We calculated the formation energy, longitudinal speed of sound and transverse speed of sound of 9 crystals of space group Pm-3m with PBEsol, using the unnamed plane-wave code. The results are collected in the table.

```
crystal	formation energy (eV/atom)	longitudinal speed of sound (km/s)	transverse speed of sound (km/s)
HoY3N4	-1.813	6.885	4.2
Zr4As3N	-0.970	5.867	3.2
Hf3InN4	-1.228	5.642	3.1
Y3GaO	-1.506	5.311	3.0
ThSc3As4	-1.322	5.159	2.9
Cd4SO3	-0.799	4.919	2.5
La3YO	-1.186	3.939	2.2
Cd3PbS4	-0.509	4.229	2.2
CsRb3H4	-0.183	2.781	1.7
```

On the whole, the formation energy tended to be lower where the transverse speed of sound was higher. The trend did not hold for Zr4As3N and ThSc3As4: Zr4As3N had the higher transverse speed of sound (3.2 km/s, against 2.9 km/s for ThSc3As4), but its formation energy, -0.970 eV/atom, was higher than that of ThSc3As4, -1.322 eV/atom.